## Table of films that contain calcium with surface energy, density of states near the Fermi level and mean nearest-neighbour distance

What follows is a table of 9 films that contain calcium. The surface energy, density of states near the Fermi level and mean nearest-neighbour distance in it were calculated at the PBE level with VASP.

| crystal | crystal structure | film | surface energy (J/m²) | DOS within 0.2 eV of the Fermi level (states/eV per atom) | mean nearest-neighbour distance (Å) |
|---|---|---|---|---|---|
| CaZrCu2Sn2(11-20) | R3m | 6.7 Å | 1.215 | 0.80 | 2.69 |
| CaSi(001) | Cmcm | 5.8 Å | 0.904 | 1.11 | 2.75 |
| CaLa5(010) | C2/m | 7.5 Å | 0.781 | 1.87 | 3.57 |
| CaNi2As2(100) | I4/mmm | 4.1 Å | 0.764 | 0.56 | 2.39 |
| CaAg(001) | Cmcm | 11.7 Å | 0.652 | 0.70 | 3.01 |
| CaTiBePb2(100) | P4/nmm | 6.7 Å | 0.623 | 0.57 | 2.73 |
| Ca2N(11-20) | R-3m | 3.6 Å | 0.596 | 0.40 | 2.20 |
| CaMg(11-20) | R-3m | 11.1 Å | 0.479 | 1.01 | 3.37 |
| CaMnBi2(100) | P4/nmm | 9.1 Å | 0.473 | 0.65 | 2.90 |

If you sort by density of states near the Fermi level, CaLa5(010) comes out on top with 1.87 states/eV per atom and Ca2N(11-20) at the bottom with 0.40 states/eV per atom. Looking down the columns, crystals with a higher density of states near the Fermi level usually also show a larger mean nearest-neighbour distance. CaZrCu2Sn2(11-20) and CaMnBi2(100) go against the trend. The density of states near the Fermi level is higher for CaZrCu2Sn2(11-20) (0.80 states/eV per atom versus 0.65 states/eV per atom), but the mean nearest-neighbour distance of CaZrCu2Sn2(11-20) (2.69 Å) is smaller than that of CaMnBi2(100) (2.90 Å).